Computed band gaps for a set of crystals of three elements

The following table gives 11 crystals of three elements together with their band gaps, as obtained from B3LYP calculations run in VASP. The structures themselves come from an earlier relaxation with PBEsol, not from the method used for the properties. Unlike the other columns, the mean atomic mass needs no calculation of this kind, since it is fixed by the formula.

```
crystal	structure	mean atomic mass (u)	band gap (eV)
Cu2IBr	R3m	83.5	2.448
ZrHfO4	Pmmn	55.6	6.203
Al2AsP	R3m	40.0	2.700
TiSiC2	P-4m2	25.0	2.004
Ni3TeO6	R3	40.0	2.765
AlInP2	R3m	50.9	2.655
ZnGa2Te4	I-4	102.2	2.079
ZrHf3O8	Amm2	62.9	6.386
AlInAs2	R3m	72.9	1.641
Si2GeN4	Pm	26.4	5.503
InAlN2	P3m1	42.5	2.557
```

- In this table the band gap and the mean atomic mass show no clear relation to each other.
- Averaged over the 3 crystals that contain oxygen, the band gap is 5.118 eV. For the remaining crystals the average is 2.698 eV.
- ZrHf3O8 stands out with the largest band gap in the table (6.386 eV), while the smallest band gap belongs to AlInAs2 (1.641 eV).